Crystals that contain oxygen: effective electron mass and band gap

This table covers effective electron mass and band gap for 7 crystals that contain oxygen. The numbers come from calculations. They were run in SIESTA with revPBE+D3. The crystal structures were relaxed beforehand with PBEsol. The atomic mass column needs no calculation. The formula fixes it.

\begin{tabular}{lrrr}
\hline
crystal & mean atomic mass (u) & electron mass (mₑ) & band gap (eV) \\
\hline
MgZnAl4O8 (F-43m) & 23.3 & 0.36 & 4.630 \\
AlIn2Cu3O6 (C2/m) & 45.3 & 0.50 & 0.800 \\
Si2N2O (Cmc2\_1) & 20.0 & 0.62 & 5.347 \\
LiBO2 (P2\_1/c) & 12.4 & 0.64 & 5.943 \\
Al2InCu3O6 (C2/m) & 38.0 & 0.57 & 1.375 \\
BaAl2B2O7 (R32) & 27.1 & 0.56 & 5.013 \\
AlInCdO4 (R3m) & 45.5 & 0.23 & 1.113 \\
\hline
\end{tabular}

The effective electron mass and the band gap tend to rise together. A larger effective electron mass usually comes with a larger band gap. Some crystals may not follow. An exception is AlIn2Cu3O6 compared with MgZnAl4O8. Its effective electron mass is larger: 0.50 mₑ versus 0.36 mₑ. Its band gap is smaller: 0.800 eV versus 4.630 eV.